Here is what I got for 8 crystals of the CsCl type that contain ruthenium. The table lists their lattice parameter a and density, all calculated with SevenNet-0 in SevenNet.

\begin{tabular}{lrr}
\hline
crystal & a (Å) & density (g/cm³) \\
\hline
RuSi & 2.940 & 8.440 \\
FeRu & 2.970 & 9.950 \\
AlRu & 3.007 & 7.819 \\
RhRu & 3.039 & 12.065 \\
RuGe & 3.061 & 10.055 \\
PdRu & 3.079 & 11.805 \\
NbRu & 3.187 & 9.952 \\
ScRu & 3.213 & 7.311 \\
\hline
\end{tabular}

In this set, the density and the lattice parameter a don't seem to be connected in any obvious way. Of all the entries, ScRu comes out with the largest lattice parameter a (3.213 Å), while the smallest lattice parameter a belongs to RuSi (2.940 Å).